### Results for crystals that contain silicon: mean nearest-neighbour distance, Debye temperature, minimum optical phonon frequency and longitudinal speed of sound

The table lists the mean nearest-neighbour distance, Debye temperature, minimum optical phonon frequency and longitudinal speed of sound of 10 crystals that contain silicon, all calculated with MACE-MPA-0 in MACE 0.3.16.

| crystal | structure | mean nearest-neighbour distance (Å) | elastic Debye temperature (K) | min. optical phonon at Γ (cm⁻¹) | longitudinal speed of sound (km/s) |
|---|---|---|---|---|---|
| Co3RuSi8 | C2/m | 2.329 | 377.4 | 57.8 | 6.59 |
| HfTaSi2 | Pmmm | 2.648 | 298.8 | −92.2 | 4.55 |
| Zn2SiO4 | Pbam | 1.875 | 520.1 | 54.6 | 6.77 |
| Mg2SiSnN4 | I-4 | 1.902 | 601.0 | 201.8 | 7.58 |
| ZrSi2SnO8 | Pm | 1.877 | 702.3 | 119.5 | 8.33 |
| W2Mo2Si5Ge3 | Amm2 | 2.614 | 583.3 | 96.6 | 7.06 |
| Hf2MoSi6 | I4/mmm | 2.619 | 458.0 | 76.3 | 5.95 |
| CoMoSi | half-Heusler | 2.408 | 496.2 | 223.2 | 7.15 |
| Ni2RuSi6 | P-3m1 | 2.372 | 344.5 | 61.6 | 6.23 |
| NiPd5Si3 | Amm2 | 2.436 | 294.7 | 34.3 | 4.96 |

At the top of the minimum optical phonon frequency range stands CoMoSi with 223.2 cm⁻¹. At the bottom stands HfTaSi2 with −92.2 cm⁻¹. The table shows a tendency for the minimum optical phonon frequency to rise along with the longitudinal speed of sound. Compare Zn2SiO4 and Hf2MoSi6: the longitudinal speed of sound is 6.77 km/s for Zn2SiO4 and 5.95 km/s for Hf2MoSi6, while the minimum optical phonon frequency is 54.6 cm⁻¹ and 76.3 cm⁻¹. Against the tendency, the minimum optical phonon frequency of Zn2SiO4 is lower. W2Mo2Si5Ge3 and CoMoSi have nearly the same longitudinal speed of sound, 7.06 km/s and 7.15 km/s, but clearly different minimum optical phonon frequencies, 96.6 cm⁻¹ and 223.2 cm⁻¹. Imaginary phonon frequencies appear in the table with a minus sign. A structure that has one is not stable in the form computed here. A calculation of this kind does not establish that a crystal can be made. Several of the crystals listed exist only on paper.